This brief covers 8 crystals of the NiAs type. For each, it gives maximum zone-centre phonon frequency without LO shift, Fermi velocity and lattice parameter a. The values come from r2SCAN calculations run in VASP.

| crystal | max. phonon at Γ, no LO shift (cm⁻¹) | mean Fermi velocity (×10⁵ m/s) | a (Å) |
|---|---|---|---|
| PdBi | 175 | 9.116 | 4.2645 |
| HfN | 658 | 5.470 | 3.1342 |
| CoB | 759 | 5.468 | 3.1319 |
| AuSn | 157 | 12.042 | 4.3496 |
| TiGe | 309 | 3.829 | 3.6068 |
| TiSn | 262 | 3.306 | 3.9187 |
| NiSn | 256 | 7.199 | 3.9464 |
| ZrS | 318 | 3.878 | 3.4001 |

At the top of the lattice parameter a range is AuSn, with 4.3496 Å. At the bottom is CoB, with 3.1319 Å. Ranking by lattice parameter a gives the ranking by maximum zone-centre phonon frequency without LO shift in exact reverse. Of the crystals listed, 3 contain tin. On average, their lattice parameter a is 4.0716 Å. For the others it is 3.5075 Å.